Listed below are the formation energy, mean nearest-neighbour distance and density of 11 crystals that contain niobium. The numbers come from calculations with PBEsol as the method and Quantum ESPRESSO 7.5 as the code. The mean atomic mass is given for reference and is obtained from the formula alone.

| crystal | structure | mean atomic mass (u) | formation energy (eV/atom) | mean nearest-neighbour distance (Å) | density (g/cm³) |
|---|---|---|---|---|---|
| TiNbCN | Cm | 41.7 | -1.223 | 2.14 | 6.796 |
| YScTaNbO8 | P2 | 44.6 | -3.247 | 1.96 | 6.206 |
| Nb2VCN2 | P-3m1 | 46.1 | -0.989 | 2.13 | 7.657 |
| ZrHfNb2O8 | Pmm2 | 48.6 | -2.973 | 2.05 | 7.602 |
| Zr3Nb3CN5 | Cm | 52.9 | -1.448 | 2.19 | 7.848 |
| HfTi2Nb2N5 | R-3m | 53.0 | -1.651 | 2.15 | 8.623 |
| Nb3CO2 | P-3m1 | 53.8 | -1.292 | 2.20 | 8.159 |
| NbAg3O4 | C2/c | 60.1 | -1.158 | 1.97 | 6.710 |
| ScNbNi2 | Pm | 63.8 | -0.292 | 2.59 | 7.203 |
| NbAgRu2 | Heusler | 100.7 | 0.205 | 2.70 | 11.086 |
| NbRhPb | half-Heusler | 134.3 | -0.145 | 2.69 | 11.144 |

- In most pairs of crystals, the one with the higher density also has the larger mean nearest-neighbour distance.
- Compare HfTi2Nb2N5 with ScNbNi2: although HfTi2Nb2N5 has the higher density, 8.623 g/cm³ as opposed to 7.203 g/cm³, its mean nearest-neighbour distance (2.15 Å) is smaller than that of ScNbNi2 (2.59 Å).
- The comparison of ZrHfNb2O8 with TiNbCN shows yet another exception of the same kind. With 7.602 g/cm³, ZrHfNb2O8 has the higher density (against 6.796 g/cm³ for TiNbCN), and still its mean nearest-neighbour distance, 2.05 Å, is smaller than the 2.14 Å obtained for TiNbCN.
- The highest density in this set belongs to NbRhPb (11.144 g/cm³) and the lowest to YScTaNbO8 (6.206 g/cm³).
- Splitting the table into the 4 crystals that contain oxygen and the rest gives mean density values of 7.169 g/cm³ and 8.622 g/cm³.